For 6 crystals of space group R32, I ran PBEsol calculations in VASP and collected the refractive index and effective electron mass in the table below.

```
crystal    long-wavelength refractive index  electron mass (mₑ)
KCd2BO3F2                              1.54                 0.6
GeO2                                   1.57                 0.5
CdSiO3                                 2.08                 0.3
LaYAl2O6                               2.12                 1.2
YScO3                                  2.13                 2.1
LaAl2InO6                              2.19                 0.3
```

The refractive index does not follow the effective electron mass in any clear way across these crystals.